Films with (100) faces: electron affinity, surface energy and mean nearest-neighbour distance

The electron affinity, surface energy and mean nearest-neighbour distance shown here for 16 films with (100) faces come from r2SCAN calculations run in the unnamed code.

| crystal | crystal structure | film | electron affinity (eV) | surface energy (J/m²) | mean nearest-neighbour distance (Å) |
|---|---|---|---|---|---|
| Na3BiO4(100) | I-42m | 13.1 Å | 4.9 | 0.8 | 2.09 |
| CaCu2O3(100) | Pmmn | 4.1 Å | 4.4 | 0.9 | 1.90 |
| ZnO(100) | P4_2/mnm | 11.0 Å | 4.3 | 0.8 | 1.90 |
| SrCaTi2O6(100) | I-42m | 5.5 Å | 2.2 | 1.0 | 1.95 |
| Bi2SO2(100) | Pnnm | 7.6 Å | 3.1 | 0.5 | 2.27 |
| AlIn2SbP2(100) | Imm2 | 10.5 Å | 4.1 | 0.6 | 2.50 |
| Al2O3(100) | C2/m | 5.8 Å | 2.1 | 0.8 | 1.78 |
| ZnGeO3(100) | Pnma | 10.1 Å | 4.7 | 1.2 | 1.87 |
| TaBO4(100) | I4_1/amd | 9.3 Å | 4.1 | 1.5 | 1.56 |
| CdHgS2(100) | Pna2_1 | 7.2 Å | 4.5 | 0.3 | 2.47 |
| Sc4AlN5(100) | C2/m | 18.0 Å | 3.0 | 3.7 | 2.11 |
| Sn2Te5(100) | C2/m | 5.8 Å | 3.6 | 0.1 | 2.83 |
| InAg2BS4(100) | I-4 | 11.1 Å | 3.6 | 0.7 | 2.13 |
| MgFeF4(100) | Cmmm | 10.0 Å | 4.4 | 0.7 | 1.97 |
| Ba2CdAs2(100) | Cmc2_1 | 4.6 Å | 1.3 | 0.6 | 2.83 |
| Ba2Sr2P2O(100) | I4/mmm | 4.8 Å | 1.4 | 0.6 | 2.78 |

The table shows a tendency for a larger mean nearest-neighbour distance to go along with a lower surface energy. One exception is Sc4AlN5(100): its mean nearest-neighbour distance is larger than that of Al2O3(100) (2.11 Å against 1.78 Å), yet its surface energy is higher (3.7 J/m² against 0.8 J/m²). For Sc4AlN5(100), mean nearest-neighbour distance is 2.11 Å and surface energy is 3.7 J/m². For InAg2BS4(100), mean nearest-neighbour distance is nearly the same at 2.13 Å, while surface energy is clearly different at 0.7 J/m².